## Crystals of space group Pm and their calculated bulk modulus and Young's modulus

The table below lists the bulk modulus and Young's modulus of 10 crystals of space group Pm, as calculated with MACE-MPA-0 in MACE.

```json
[
  {"crystal": "Ta2Nb2AsP3", "bulk modulus (GPa)": 209.66, "Young's modulus (GPa)": 294.1},
  {"crystal": "FeCo4W3P4", "bulk modulus (GPa)": 249.66, "Young's modulus (GPa)": 268.1},
  {"crystal": "Fe2NiPdB4", "bulk modulus (GPa)": 232.19, "Young's modulus (GPa)": 248.9},
  {"crystal": "PdPtIr2Si4", "bulk modulus (GPa)": 193.87, "Young's modulus (GPa)": 220.0},
  {"crystal": "PdPtIr2Si2Ge2", "bulk modulus (GPa)": 174.04, "Young's modulus (GPa)": 180.3},
  {"crystal": "ZnBe2CdO4", "bulk modulus (GPa)": 141.29, "Young's modulus (GPa)": 163.0},
  {"crystal": "Y2SiGeO7", "bulk modulus (GPa)": 100.98, "Young's modulus (GPa)": 135.6},
  {"crystal": "Si4GeSnC2", "bulk modulus (GPa)": 97.63, "Young's modulus (GPa)": 109.3},
  {"crystal": "MgZn3Se4", "bulk modulus (GPa)": 52.74, "Young's modulus (GPa)": 57.3},
  {"crystal": "Mg4TeS3", "bulk modulus (GPa)": 47.19, "Young's modulus (GPa)": 44.2}
]
```

The two properties tend to move together: where the Young's modulus is higher, the bulk modulus is usually higher too. The comparison between Ta2Nb2AsP3 and FeCo4W3P4 departs from this pattern, since Ta2Nb2AsP3 has the higher Young's modulus, 294.1 GPa against 268.1 GPa, while its bulk modulus is lower, 209.66 GPa against 249.66 GPa.

It should be kept in mind that these results do not show whether the crystals can all be made, as some are purely theoretical.